**Crystals that contain oxygen compared by formation energy and band gap**

Using VASP 6.6.1 at the HSE06 level, the formation energy and band gap were obtained for 8 crystals that contain oxygen. They are listed below.

| crystal | structure | formation energy (eV/atom) | band gap (eV) |
|---|---|---|---|
| HfGeO4 | I4_1/amd | -2.76 | 6.349 |
| Li3VO4 | I-42m | -2.47 | 5.832 |
| ThZrTiO6 | Cm | -3.63 | 5.020 |
| ZrCoO3 | R-3 | -2.75 | 4.201 |
| Zn2SiO4 | Cmmm | -1.94 | 3.780 |
| YBiO3 | P3m1 | -2.38 | 3.750 |
| Ba2MgO3 | P-3m1 | -2.38 | 3.479 |
| Sr2CuAuO4 | C2/m | -1.61 | 2.582 |

Of all the entries, Sr2CuAuO4 has the highest formation energy, at -1.61 eV/atom. The lowest is that of ThZrTiO6, at -3.63 eV/atom. There is a general tendency for the formation energy to decrease as the band gap increases. Compare Zn2SiO4 with Ba2MgO3: the band gap is 3.780 eV and 3.479 eV respectively, so Zn2SiO4 has the larger band gap, yet its formation energy is higher (-1.94 eV/atom against -2.38 eV/atom).